Here we gather the calculated density of states near the Fermi level, change in volume per atom and distance to the site's neighbours of 6 point defects in crystals that contain selenium. Every value was obtained with r2SCAN+D3(BJ)-ATM using the unnamed code.

```
crystal	crystal structure	defect	DOS within 0.4 eV of the Fermi level (states/eV per atom)	change in volume (%)	mean distance to neighbours (Å)
ZrHfTe2Se2	P3m1	25% Bi	0.23	-0.50	3.1537
Cu2GeSe3	Imm2	Bi-doped, cell of 30 atoms	0.24	2.19	2.6110
Hf2TeSe2S	P3m1	25% I	0.24	1.88	2.9284
Pt5Te2Se8	P-3m1	P-doped, cell of 45 atoms	0.25	-0.69	2.4144
TiSe2	CdI2 type	Cd-doped, cell of 27 atoms	0.29	0.87	2.7307
Y4TeSe2	R-3m	25% P	0.58	-0.39	2.7792
```

The change in volume per atom does not appear to follow the density of states near the Fermi level in any clear way for these crystals.